## Calculated distance to the site's neighbours, density of states near the Fermi level and substitution energy of selenium-doped crystals

The table below lists the distance to the site's neighbours, density of states near the Fermi level and substitution energy of 10 selenium-doped crystals, all of which were calculated with r2SCAN+D3(BJ) in the unnamed code.

```
crystal   crystal structure                      defect  mean distance to neighbours (Å)  DOS within 0.4 eV of the Fermi level (states/eV per atom)  substitution energy (eV)
Zr3Te2               I4/mmm  Se-doped, cell of 25 atoms                             2.77                                                        0.6                      −0.8
NbS2              CdI2 type  Se-doped, cell of 27 atoms                             2.60                                                        0.5                       0.5
Ba2IrO4              I4/mmm  Se-doped, cell of 35 atoms                             2.42                                                        0.5                       3.0
Nb2WMoS8               Pmm2  Se-doped, cell of 24 atoms                             2.56                                                        0.4                       0.5
Pt4Te7S                P3m1  Se-doped, cell of 36 atoms                             2.56                                                        0.4                       0.1
In3Te4                 R-3m  Se-doped, cell of 28 atoms                             2.70                                                        0.2                      −0.4
TiPdMoS6                 Cm  Se-doped, cell of 27 atoms                             2.63                                                        0.2                       0.3
SrCu4As2               R-3m  Se-doped, cell of 28 atoms                             2.49                                                        0.2                      −0.1
HfTe2             CdI2 type  Se-doped, cell of 27 atoms                             2.67                                                        0.2                      −0.8
BaZn2P2              I4/mmm  Se-doped, cell of 25 atoms                             2.63                                                        0.1                      −0.3
```

Taking the mean substitution energy separately, we obtain −0.5 eV for the 4 crystals that contain tellurium and 0.7 eV for all others. In most cases, the crystals whose substitution energy is higher are those whose distance to the site's neighbours is smaller. Against this trend, Se-doped NbS2 combines a higher substitution energy than Se-doped SrCu4As2 (0.5 eV versus −0.1 eV) with a distance to the site's neighbours that is larger (2.60 Å versus 2.49 Å). The defects are taken to be neutral, and the energies quoted assume that atoms are exchanged with the pure elements.